Calculations with PBEsol in the unnamed plane-wave code were carried out for 17 films with (110) faces, and the resulting mean nearest-neighbour distance, net spin moment per atom and work function are collected below.

```
crystal	crystal structure	film	mean nearest-neighbour distance (Å)	net moment per atom (μB)	work function (eV)
VAlCo2(110)	Heusler	8.0 Å	2.3565	0.0	4.827
Al2CoCu(110)	–	10 Å, Al at the surface	2.4402	0.1	4.801
NbVO4(110)	I4_1md	7.0 Å	1.8793	0.2	5.268
VCo2Sn(110)	Heusler	8.4 Å	2.3846	0.2	4.568
Mg5Ni2O7(110)	–	10 Å, Ni at the surface	2.0350	0.3	5.619
TiAu(110)	–	7 Å, Au at the surface	2.6797	0.4	4.141
CoCu2(110)	C2/m	9.4 Å	2.3869	0.5	4.348
NiPd(110)	P4/mmm	3.8 Å	2.4507	0.6	5.144
AlFe(110)	–	8 Å, Al at the surface	2.4747	0.7	4.636
Ni(110)	fcc	8.6 Å	2.3840	0.7	4.693
MnCo2Si(110)	–	8 Å, Co at the surface	2.3487	1.1	4.902
LiMnPd2(110)	Heusler	6.4 Å	2.5551	1.1	4.319
MnFePdSi(110)	F-43m	4.1 Å	2.3998	1.3	4.606
Al2Fe3Co5(110)	–	10 Å, Al at the surface	2.3741	1.4	4.782
Fe3Sn(110)	Fm-3m	6.3 Å	2.5198	1.8	4.600
Mn2NiPd(110)	P4/mmm	8.1 Å	2.4785	2.2	4.631
MnCo3(110)	P4/mmm	3.9 Å	2.3386	2.2	4.885
```

A larger work function mostly goes with a smaller mean nearest-neighbour distance. An exception is seen for NiPd(110) and Ni(110): NiPd(110) has the larger work function of the two (5.144 eV against 4.693 eV), yet its mean nearest-neighbour distance is larger (2.4507 Å against 2.3840 Å).